Change in volume per atom and distance to the site's neighbours of point defects in crystals that contain molybdenum: calculated values

The following table gives calculated values of the change in volume per atom and distance to the site's neighbours for 14 point defects in crystals that contain molybdenum. All calculations were carried out with PET-MAD-S 1.6 in UPET 0.3.1.

| crystal | crystal structure | defect | change in volume (%) | mean distance to neighbours (Å) |
|---|---|---|---|---|
| WMoO6 | Cmcm | Ta-doped, cell of 32 atoms | 0.6 | 1.9285 |
| MoB4 | Immm | C-doped, cell of 25 atoms | -0.4 | 1.8462 |
| MoN | WC type | 25% W | -0.1 | 2.1692 |
| NbMo | Cmm2 | 8.33% W | -0.5 | 2.7761 |
| ZrMo2 | I4_1/amd | Ti-doped, −0.8% biaxial strain in the (001) plane, cell of 24 atoms | -0.6 | 3.1333 |
| MoSi2 | P6_222 | W-doped, cell of 27 atoms | 0.1 | 2.6115 |
| NbW2Mo | Pmmm | 25% Ta | 0.0 | 2.7700 |
| TaW2MoN4 | P-3m1 | Nb-doped, cell of 32 atoms | 0.1 | 2.2523 |
| WMo2 | C2/m | 6.25% Pb | 1.4 | 2.8257 |
| TaMoC2 | P-6m2 | 25% Nb | 0.1 | 2.2898 |
| CaMo2PbO8 | I-4 | Nb-doped, cell of 24 atoms | -3.1 | 1.8712 |
| TiMoN2 | P-3m1 | P-doped, cell of 36 atoms | 3.1 | 2.3224 |
| MoSiGe | I4mm | Re-doped, cell of 27 atoms | -0.3 | 2.6566 |
| WMo3N4 | Fmm2 | C-doped, cell of 24 atoms | 0.4 | 2.1715 |

Between the change in volume per atom and the distance to the site's neighbours, no clear relation could be made out for these crystals.